Crystals that contain carbon: maximum atomic spin moment and volume per atom

The table below lists the maximum atomic spin moment and volume per atom of 11 crystals that contain carbon. I calculated all values with PBE in VASP.

| crystal | max. spin moment of an atom (μB) | volume per atom (Å³) |
|---|---|---|
| La6Mg15Mn8C (Fm-3m) | 4.0 | 23.1 |
| Hg3Ru9B2C (P-3m1) | 0.5 | 14.1 |
| Nb6V3Ni3C2 (Imm2) | 0.0 | 13.9 |
| Ti2Nb2Ni2C (I-4m2) | 0.0 | 13.8 |
| Ta2FeC2 (P4/mbm) | 1.7 | 10.9 |
| FeNiIr2C2 (P-62m) | 2.2 | 10.6 |
| Ni21Pb2C6 (Fm-3m) | 0.0 | 10.1 |
| Co3Re2B3C2 (Imm2) | 0.7 | 9.1 |
| CoCuC2 (Amm2) | 0.9 | 8.7 |
| VB2C2 (Pbam) | 0.0 | 7.9 |
| MnB12C2 (Imma) | 4.2 | 7.3 |

There is no obvious pattern connecting the volume per atom with the maximum atomic spin moment in this set. Whether each of these crystals can be made is not something these calculations reveal, and some of them are known only on paper.